Calculations with PBEsol in VASP provided the effective hole mass, density and volume per atom of the 9 crystals of space group Cm that contain sulfur listed here.

```
crystal,hole mass (mₑ),density (g/cm³),volume per atom (Å³)
Cd5HgSe3S3,0.2,5.7,26.604
MgCd4HgSe4S2,0.2,5.4,26.836
Sc2Sb2Te3S3,0.3,5.0,26.768
ZnCd9Hg2S12,0.3,5.3,24.404
Mg7ZnTeSeS6,0.5,2.8,23.662
CuAg2Se2C3SN3,0.6,3.5,21.468
Li4Nb4S7O,0.7,4.5,14.723
Mg5TeSeS3,0.8,3.6,19.645
Sn4Se3S5,0.9,5.0,24.372
```

In this set, Li4Nb4S7O has the smallest volume per atom, 14.723 Å³, and MgCd4HgSe4S2 the largest, 26.836 Å³. The effective hole mass and the volume per atom tend to run in opposite directions: a larger effective hole mass usually comes with a smaller volume per atom. Sn4Se3S5 and CuAg2Se2C3SN3 run against this tendency. The effective hole mass is 0.9 mₑ for Sn4Se3S5 and 0.6 mₑ for CuAg2Se2C3SN3, but the volume per atom of Sn4Se3S5, 24.372 Å³, is larger than that of CuAg2Se2C3SN3, 21.468 Å³.